## Minimum direct gaps for a set of crystals of space group Cm

This table contains 7 crystals of space group Cm. Their minimum direct gaps were computed with PBEsol in ABINIT 10.8.3. The mean atomic mass listed in the table is obtained from the formula alone.

```
crystal       minimum direct gap (eV)  mean atomic mass (u)
Al5GaP6                           1.8                  32.5
Li4Nb4SO7                         1.5                  34.0
AlGaSe3                           0.9                  66.7
Ga8AsP7                           0.8                  53.1
Al4Ga3As5P2                       1.5                  53.8
Al2Ga2SbAsP2                      0.5                  56.5
AlGa4As2P3                        1.4                  54.9
```

The minimum direct gap ranges from 0.5 eV for Al2Ga2SbAsP2 to 1.8 eV for Al5GaP6. A higher mean atomic mass is in general accompanied by a smaller minimum direct gap. The tendency is not followed by AlGa4As2P3 and Ga8AsP7. Although the mean atomic mass of AlGa4As2P3 is higher (54.9 u against 53.1 u), its minimum direct gap is larger than that of Ga8AsP7 (1.4 eV against 0.8 eV). Nearly equal mean atomic mass (53.1 u for Ga8AsP7, 53.8 u for Al4Ga3As5P2) does not imply similar minimum direct gap here, as the values of 0.8 eV and 1.5 eV show.